Crystals of space group C2/m that contain oxygen: calculated formation energy and effective electron mass

Calculated values of formation energy and effective electron mass are reported here for 8 crystals of space group C2/m that contain oxygen. They were obtained with VASP 6.6.1 at the PBEsol level.

| crystal | formation energy (eV/atom) | electron mass (mₑ) |
|---|---|---|
| ZrTiO4 | -3.3213 | 1.856 |
| GdAlO3 | -3.3067 | 0.901 |
| HfTiO4 | -3.3922 | 0.792 |
| Y3GaCu4O8 | -2.1243 | 0.676 |
| Na2Al3AgO6 | -2.3670 | 0.368 |
| Mg4HfSnO8 | -2.7442 | 0.355 |
| Mg4Zn3O7 | -2.2120 | 0.272 |
| In2O3 | -1.5973 | 0.150 |

As a rule, though not in every case, the effective electron mass is smaller for crystals whose formation energy is higher. Y3GaCu4O8 and Mg4HfSnO8 provide a counterexample. The formation energy of Y3GaCu4O8 is higher (-2.1243 eV/atom against -2.7442 eV/atom), but the effective electron mass of Y3GaCu4O8 is larger (0.676 mₑ against 0.355 mₑ). Although the formation energy is nearly identical for ZrTiO4 (-3.3213 eV/atom) and GdAlO3 (-3.3067 eV/atom), their effective electron masses differ markedly, at 1.856 mₑ and 0.901 mₑ. It should be borne in mind that these calculations give no indication of whether every crystal listed can be synthesised. Some are known only as hypothetical structures.